We calculated the minimum direct gap and formation energy of 8 crystals that contain titanium with PBEsol in VASP. The table gives the values. No calculation was needed for the mean atomic mass, which followed from the formula.

```
crystal	structure	mean atomic mass (u)	minimum direct gap (eV)	formation energy (eV/atom)
TiSiGeO6	P2	27	4.333	-2.52
LiYTi2O6	Pmn2_1	29	2.939	-3.18
MgTiGeO5	Amm2	28	2.911	-2.54
HfTi2O6	P-3m1	41	1.708	-3.14
HfTi3O8	R-3m	38	1.560	-3.08
BaMgHfTiO6	F-43m	48	1.519	-2.99
HfTiS4	I4_1/amd	59	1.241	-1.22
Zr2HfTiS8	Amm2	55	1.064	-1.41
```

The largest minimum direct gap in the table was found for TiSiGeO6 (4.333 eV), the smallest minimum direct gap for Zr2HfTiS8 (1.064 eV). Across the table, the mean atomic mass was generally lower for crystals whose minimum direct gap was larger. Comparing LiYTi2O6 with MgTiGeO5 went against the tendency: the minimum direct gap of LiYTi2O6 was larger (2.939 eV against 2.911 eV), yet its mean atomic mass was higher (29 u against 28 u). A mean minimum direct gap of 1.418 eV was found for the 5 crystals that contain hafnium, and one of 3.394 eV for all others.